Longitudinal speed of sound, product of resistivity and mean free path, Drude plasma energy and formation energy calculated for crystals of three elements

We report here the longitudinal speed of sound, product of resistivity and mean free path, Drude plasma energy and formation energy of 16 crystals of three elements, as calculated at the r2SCAN level in the unnamed code.

```
crystal  structure  longitudinal speed of sound (km/s)  resistivity × mean free path (×10⁻¹⁶ Ω m²)  Drude plasma energy (eV)  formation energy (eV/atom)
Nb3CN2      I4/mmm                                7.99                                         6.2                     7.984                     -0.9909
HfTiN2      P4/mmm                                7.29                                         6.3                     7.904                     -1.8887
TiTaW2        Cmm2                                4.50                                         6.8                     5.788                      0.0127
TiNbCu2       Pmmm                                5.26                                         7.0                     5.970                      0.0159
NiCu2Ag     I4/mmm                                4.78                                         9.4                     5.922                      0.1644
Al2CoRu     P4/mmm                                7.21                                        10.5                     5.452                     -0.6225
AlRu2Mo    Heusler                                6.39                                        10.7                     3.877                     -0.3560
CoNiSn2     P4/mmm                                4.03                                        11.1                     4.795                      0.2359
Nb2CuRu     P4/mmm                                5.35                                        11.1                     4.760                     -0.0365
Mg2Ni3N       R-3m                                6.09                                        11.6                     4.343                      0.1754
Zr2BC        P-3m1                                7.42                                        12.1                     4.935                     -0.6600
Hf2AlCu     P4/mmm                                4.27                                        13.0                     4.203                     -0.2473
Mg2Ni3B       R-3m                                6.80                                        13.4                     4.055                     -0.1892
Ti3AlC       Pm-3m                                8.55                                        16.3                     3.155                     -0.6987
KTiS2        P-3m1                                6.05                                        17.4                     2.929                     -1.5619
Y3MgN        Pm-3m                                5.74                                        38.3                     1.745                     -0.8498
```

The longitudinal speed of sound broadly decreases as the formation energy increases across the table. This tendency is not without exceptions. Mg2Ni3N has a higher formation energy than Hf2AlCu (0.1754 eV/atom against -0.2473 eV/atom), yet its longitudinal speed of sound is higher (6.09 km/s against 4.27 km/s).